**Calculated density of states near the Fermi level and Fermi velocity of crystals that contain tantalum**

Using GPAW 26.7.0 with r2SCAN, I calculated the density of states near the Fermi level and Fermi velocity of 8 crystals that contain tantalum, and these are the values. Before these calculations, the structures were relaxed with PBE+D3(BJ). The mean atomic mass is taken from the formula and is not an output of the calculations.

| crystal | structure | mean atomic mass (u) | DOS within 0.2 eV of the Fermi level (states/eV per atom) | mean Fermi velocity (×10⁵ m/s) |
|---|---|---|---|---|
| TaSbCl | P3m1 | 112.7 | 0.407 | 5.57 |
| TaS2 | CdI2 type | 81.7 | 0.454 | 5.72 |
| TaS2 | R-3m | 81.7 | 0.461 | 5.60 |
| TaAsCl | R3m | 97.1 | 0.471 | 4.08 |
| TaSbI | P3m1 | 143.2 | 0.649 | 4.51 |
| TaAsI | P3m1 | 127.6 | 0.653 | 4.22 |
| TaBiI | P3m1 | 172.3 | 0.681 | 4.18 |
| TaS2 | R3m | 81.7 | 0.707 | 2.84 |

Of all entries, TaS2 (CdI2 type) shows the highest Fermi velocity, at 5.72 ×10⁵ m/s, while the lowest Fermi velocity belongs to TaS2 (R3m), at 2.84 ×10⁵ m/s. Crystals with a higher Fermi velocity mostly have a lower density of states near the Fermi level.

Compared with TaAsCl, TaAsI has a higher Fermi velocity (4.22 ×10⁵ m/s against 4.08 ×10⁵ m/s) and still a density of states near the Fermi level that is higher (0.653 states/eV per atom against 0.471 states/eV per atom). The series TaAsI 4.22 ×10⁵ m/s, TaSbI 4.51 ×10⁵ m/s, TaBiI 4.18 ×10⁵ m/s changes a single element down its group, but the Fermi velocity shows no steady trend.